Table of density and effective hole mass for crystals that contain barium

Listed in this table are 10 crystals that contain barium, together with their density and effective hole mass. All values were calculated with PBEsol using VASP.

| crystal | density (g/cm³) | hole mass (mₑ) |
|---|---|---|
| BaHfTiSnO6 (F-43m) | 7.3 | 0.8 |
| BaZr2PbO6 (Pmm2) | 7.1 | 0.7 |
| Ba3HfAl2O8 (Cm) | 7.0 | 1.8 |
| Ba3LiRuO6 (R-3c) | 6.2 | 1.9 |
| BaSr2Zr3O9 (P4/mmm) | 5.7 | 1.3 |
| Ba3Y2O6 (I4/mmm) | 5.6 | 1.4 |
| Ba2TeS (P4/mmm) | 4.9 | 0.4 |
| Ba3Si6N2O12 (P-3) | 4.2 | 1.8 |
| Ba2SrAl3Si3H3 (R3) | 3.7 | 1.2 |
| BaSr2Al3Si3H3 (R3) | 3.5 | 0.8 |

Within this set of crystals, the effective hole mass shows no evident dependence on the density.